## Crystals that contain strontium and their minimum optical phonon frequency, elastic constant C13 and elastic constant C33

The table holds calculated minimum optical phonon frequency, elastic constant C13 and elastic constant C33. It covers 15 crystals that contain strontium. The calculations used PET-OMat-S in UPET.

| crystal | min. optical phonon at Γ (cm⁻¹) | C13 (GPa) | C33 (GPa) |
|---|---|---|---|
| SrAlGaSe4 (P4/nbm) | 45 | 12.07 | 80 |
| SrMg2SnH8 (P-3m1) | -307 | 18.60 | 53 |
| SrAsH (R3m) | 108 | 21.13 | 49 |
| BaSrMn2O6 (P-6m2) | -65 | 25.48 | 251 |
| SrTi2Si2 (P4mm) | 80 | 30.58 | 67 |
| Ba3SrSi8 (R32) | 60 | 31.45 | 94 |
| SrTaSeO2 (P4/mmm) | -116 | 36.89 | 157 |
| SrZn3Ga (I4mm) | 58 | 42.19 | 60 |
| SrCaAl7Ge (P4mm) | 34 | 43.82 | 104 |
| Sr2Zn5Ag5 (P6mm) | 56 | 44.10 | 105 |
| SrHfZn6Ge3 (P-6) | 69 | 45.62 | 115 |
| Sr3Mn2O8 (R-3m) | -70 | 55.29 | 172 |
| SrMnNO2 (P4/mmm) | 117 | 63.52 | 206 |
| Sr3HfMn2O9 (P4/mmm) | -65 | 63.59 | 294 |
| Sr2HfMnO6 (P4/mmm) | 74 | 65.49 | 309 |

As a rule, the elastic constant C33 is higher where the elastic constant C13 is higher. The rule is not strict. Not every pair fits. For SrCaAl7Ge the elastic constant C13 is 43.82 GPa and the elastic constant C33 is 104 GPa. For BaSrMn2O6 they are 25.48 GPa and 251 GPa. The elastic constant C33 of SrCaAl7Ge is lower, although its elastic constant C13 is higher.

The elastic constant C33 is highest for Sr2HfMnO6, 309 GPa, and lowest for SrAsH, 49 GPa. Crystals that contain manganese: 5 entries, mean elastic constant C33 246 GPa. All others: mean elastic constant C33 88 GPa. In this table a negative frequency stands for an imaginary one. An imaginary frequency means the structure is not stable in this form.